# The elastic constant C11, volume per atom and Young's modulus of crystals of space group P3m1

Here we report calculated elastic constant C11, volume per atom and Young's modulus for 12 crystals of space group P3m1. All values come from PBEsol calculations run in VASP 6.6.1.

| crystal | C11 (GPa) | volume per atom (Å³) | Young's modulus (GPa) |
|---|---|---|---|
| TiNbB | 314.63 | 14.029 | 173 |
| AlIn3SbAs3 | 87.48 | 28.378 | 64 |
| Ag2ICl | 41.80 | 29.412 | 13 |
| MgBeHg2Te4 | 59.90 | 31.159 | 40 |
| Al2GaBN4 | 318.36 | 9.602 | 230 |
| ZnGeAsP | 126.92 | 21.200 | 89 |
| Zn3CdS4 | 108.44 | 20.545 | 74 |
| Ga2BSb3 | 111.56 | 24.879 | 94 |
| ScAl2GaN4 | 311.41 | 11.602 | 195 |
| MgCdTe2 | 56.56 | 33.828 | 33 |
| Al2InN3 | 306.91 | 12.066 | 220 |
| TaNb2CN2 | 588.98 | 10.835 | 516 |

Looking at the volume per atom, the largest value belongs to MgCdTe2 (33.828 Å³) and the smallest to Al2GaBN4 (9.602 Å³). Broadly, where the Young's modulus is higher, the volume per atom is smaller. One departure concerns Ga2BSb3 and Zn3CdS4. With 94 GPa, Ga2BSb3 has a higher Young's modulus than Zn3CdS4 with 74 GPa, but its volume per atom is larger: 24.879 Å³ compared with 20.545 Å³. The mean volume per atom is 11.026 Å³ among the 4 entries that contain nitrogen and 25.429 Å³ among those that do not.